### Density and volume per atom of crystals of space group C2/m

Calculations with PBE in VASP 6.6.1 gave density and volume per atom for 12 crystals of space group C2/m. The results are listed below. The mean atomic mass follows directly from the formula. It was not calculated.

| crystal | density (g/cm³) | mean atomic mass (u) | volume per atom (Å³) |
|---|---|---|---|
| Li2H7 | 0.60 | 2.33 | 6.47 |
| Li2AlO | 1.85 | 14.22 | 12.73 |
| MgSi2N2 | 2.59 | 21.70 | 13.92 |
| MgZr2O3 | 6.19 | 42.46 | 11.39 |
| In2Ge2O7 | 5.45 | 44.26 | 13.48 |
| Ti36H | 4.57 | 46.60 | 16.92 |
| Si4Se3 | 4.21 | 49.89 | 19.67 |
| SrAg2B2 | 6.10 | 65.00 | 17.70 |
| PdW2Si5 | 9.05 | 76.82 | 14.09 |
| Hf3C2 | 12.42 | 111.90 | 14.96 |
| Hf3SnTe8 | 6.63 | 139.58 | 34.98 |
| Ta2W | 17.31 | 181.91 | 17.45 |

Hf3SnTe8 has the largest volume per atom in the table, 34.98 Å³. The smallest volume per atom belongs to Li2H7, with 6.47 Å³. A higher mean atomic mass mostly goes with a larger volume per atom. Hf3C2 does not follow this. Its mean atomic mass is higher than that of Si4Se3, 111.90 u against 49.89 u. Yet its volume per atom is smaller: 14.96 Å³ against 19.67 Å³.

Compared with measurement, PBE usually overestimates volumes slightly. Densities are underestimated slightly as a result.